A table of density and volume per atom for crystals of space group P-6m2

Listed in the table are the density and volume per atom of 9 crystals of space group P-6m2, computed with MACE-MPA-0 using the MACE code. Do not mistake the mean atomic mass for a computed property, because it comes straight from the formula of each crystal.

| crystal | density (g/cm³) | mean atomic mass (u) | volume per atom (Å³) |
|---|---|---|---|
| InCu3PdBi | 9.801 | 103.5 | 17.53 |
| Pd8SiGe3 | 10.006 | 91.4 | 15.18 |
| Pd4SiGe | 9.797 | 87.7 | 14.87 |
| MgZnGeSb2 | 4.957 | 81.2 | 27.19 |
| TaNb2MoP4 | 8.028 | 73.3 | 15.17 |
| Co3Ru | 9.773 | 69.5 | 11.80 |
| TiWC2 | 8.841 | 63.9 | 12.01 |
| BaSrGe2S6 | 3.942 | 56.3 | 23.70 |
| MgSc2C2 | 3.043 | 27.6 | 15.09 |

At one end of the range is Pd8SiGe3, whose density is highest in the table at 10.006 g/cm³, and at the other end is MgSc2C2, whose density is lowest, at 3.043 g/cm³. A higher density and a higher mean atomic mass tend to go together in these crystals, even if not every crystal fits the pattern. Not every pair follows this pattern. Compare Co3Ru and MgZnGeSb2: Co3Ru has the higher density, 9.773 g/cm³ to 4.957 g/cm³, and still its mean atomic mass, 69.5 u, is lower than the 81.2 u of MgZnGeSb2. Although the atoms of MgZnGeSb2 are heavier than those of Co3Ru, MgZnGeSb2 is the less dense crystal. This is because each atom occupies more space, 27.19 Å³ compared with 11.80 Å³. Density depends only on mass and volume per atom, so the larger volume more than makes up for the heavier atoms. Averaged over the 3 crystals that contain palladium, the density is 9.868 g/cm³. For the remaining crystals the average is 6.431 g/cm³. InCu3PdBi and Co3Ru have nearly the same density, 9.801 g/cm³ and 9.773 g/cm³, but clearly different values of mean atomic mass: 103.5 u and 69.5 u.